Calculated gap between filled and empty levels and outward shift of the neighbours for point defects in crystals that contain oxygen

The table below lists gap between filled and empty levels and outward shift of the neighbours for 8 point defects in crystals that contain oxygen. All values were calculated with PBEsol+D3(BJ) in SIESTA 5.4.2.

```json
[
  {"crystal": "MgZnO2", "crystal structure": "Pmn2_1", "defect": "Mg vacancy, +0.8% biaxial strain in the (001) plane, cell of 31 atoms", "gap between filled and empty levels (eV)": 0.000, "mean outward shift of neighbours (Å)": 0.078},
  {"crystal": "Li2O", "crystal structure": "antifluorite", "defect": "O vacancy, cell of 47 atoms", "gap between filled and empty levels (eV)": 2.229, "mean outward shift of neighbours (Å)": 0.057},
  {"crystal": "La2Sn2O7", "crystal structure": "Fd-3m", "defect": "O vacancy (next to 4 La), cell of 43 atoms", "gap between filled and empty levels (eV)": 0.000, "mean outward shift of neighbours (Å)": 0.010},
  {"crystal": "LiO", "crystal structure": "P6_3/mmc", "defect": "Li vacancy (site 2 of 2), cell of 31 atoms", "gap between filled and empty levels (eV)": 0.000, "mean outward shift of neighbours (Å)": 0.004},
  {"crystal": "MgO", "crystal structure": "Pm-3n", "defect": "O vacancy, cell of 23 atoms", "gap between filled and empty levels (eV)": 2.055, "mean outward shift of neighbours (Å)": -0.010},
  {"crystal": "Si3SnO8", "crystal structure": "Cmmm", "defect": "O vacancy (next to 3 Si), cell of 23 atoms", "gap between filled and empty levels (eV)": 2.170, "mean outward shift of neighbours (Å)": -0.021},
  {"crystal": "Li6PBrO5", "crystal structure": "F-43m", "defect": "P vacancy, cell of 51 atoms", "gap between filled and empty levels (eV)": 0.000, "mean outward shift of neighbours (Å)": -0.181},
  {"crystal": "Zn5CdO6", "crystal structure": "R3", "defect": "O vacancy (site 3 of 4), cell of 23 atoms", "gap between filled and empty levels (eV)": 1.297, "mean outward shift of neighbours (Å)": -0.212}
]
```

Knowing the outward shift of the neighbours of a crystal in this table does not help predict its gap between filled and empty levels. The Mg vacancy in MgZnO2 has the largest outward shift of the neighbours in the table, at 0.078 Å. The O vacancy in Zn5CdO6 has the smallest, at -0.212 Å.